## A table of films with (100) faces with their ionisation energy and band gap

We calculated the ionisation energy and band gap for 9 films with (100) faces with PBEsol in Quantum ESPRESSO. The results are given in the table.

```json
[
  {"crystal": "SiGeSn(100)", "crystal structure": "C2/m", "film": "18.6 Å, H-capped", "ionisation energy (eV)": 4.31, "band gap (eV)": 0.23},
  {"crystal": "Ga3As2P(100)", "crystal structure": "I-4m2", "film": "7.9 Å", "ionisation energy (eV)": 5.05, "band gap (eV)": 0.94},
  {"crystal": "Zn3Hg2Te5(100)", "crystal structure": "I-4m2", "film": "4.4 Å", "ionisation energy (eV)": 4.98, "band gap (eV)": 1.47},
  {"crystal": "Ga2PN(100)", "crystal structure": "Pmn2_1", "film": "5.2 Å", "ionisation energy (eV)": 5.63, "band gap (eV)": 1.52},
  {"crystal": "Al2BSbAs2(100)", "crystal structure": "Imm2", "film": "3.9 Å", "ionisation energy (eV)": 5.41, "band gap (eV)": 1.54},
  {"crystal": "KH2N(100)", "crystal structure": "P4_2/ncm", "film": "7.4 Å", "ionisation energy (eV)": 3.24, "band gap (eV)": 1.98},
  {"crystal": "MgZnO2(100)", "crystal structure": "Pmn2_1", "film": "9.8 Å", "ionisation energy (eV)": 5.77, "band gap (eV)": 2.12},
  {"crystal": "SiGeN2O(100)", "crystal structure": "–", "film": "10 Å, N at the surface", "ionisation energy (eV)": 6.79, "band gap (eV)": 2.89},
  {"crystal": "ZrO2(100)", "crystal structure": "Pca2_1", "film": "7.9 Å", "ionisation energy (eV)": 7.35, "band gap (eV)": 3.59}
]
```

- Reading down the column, we found the highest ionisation energy for ZrO2(100) (7.35 eV) and the lowest ionisation energy for KH2N(100) (3.24 eV).
- Crystals with a higher ionisation energy mostly had a larger band gap as well, though the tendency was not strict.
- For Ga3As2P(100) compared with KH2N(100), the tendency was reversed. The ionisation energy was 5.05 eV against 3.24 eV, while the band gap was 0.94 eV against 1.98 eV, so Ga3As2P(100) had the higher ionisation energy and still the smaller band gap.
- Taking only the 3 crystals that contain oxygen, we obtained a mean ionisation energy of 6.64 eV, compared with 4.77 eV for all others.